# Calculated transverse speed of sound, bulk modulus and Poisson's ratio of crystals of four elements

For 8 crystals of four elements, the transverse speed of sound, bulk modulus and Poisson's ratio come from calculations with GFN1-xTB in tblite. The table collects them.

| crystal | structure | transverse speed of sound (km/s) | bulk modulus (GPa) | Poisson's ratio |
|---|---|---|---|---|
| MgGa4CdO8 | F-43m | 2.36 | 92.2 | 0.348 |
| ZrTi5C2N2 | C2 | 3.79 | 204.0 | 0.329 |
| AlGaInAs3 | Cc | 2.07 | 53.7 | 0.320 |
| Al4SbAsP2 | I-4 | 3.02 | 71.2 | 0.307 |
| AlGa3SbAs3 | Cm | 2.31 | 58.0 | 0.302 |
| Al3GaIn2P6 | Cm | 3.11 | 70.3 | 0.297 |
| Al2Ga3InP6 | C2 | 3.24 | 71.4 | 0.283 |
| AlGa2BiP4 | Pm | 2.56 | 57.0 | 0.278 |

ZrTi5C2N2 has the highest bulk modulus in the table, 204.0 GPa. AlGaInAs3 has the lowest, 53.7 GPa. Crystals with a higher transverse speed of sound mostly have a higher bulk modulus as well. Al3GaIn2P6 and MgGa4CdO8 go against this. Al3GaIn2P6 has a higher transverse speed of sound (3.11 km/s against 2.36 km/s), yet its bulk modulus is lower (70.3 GPa against 92.2 GPa).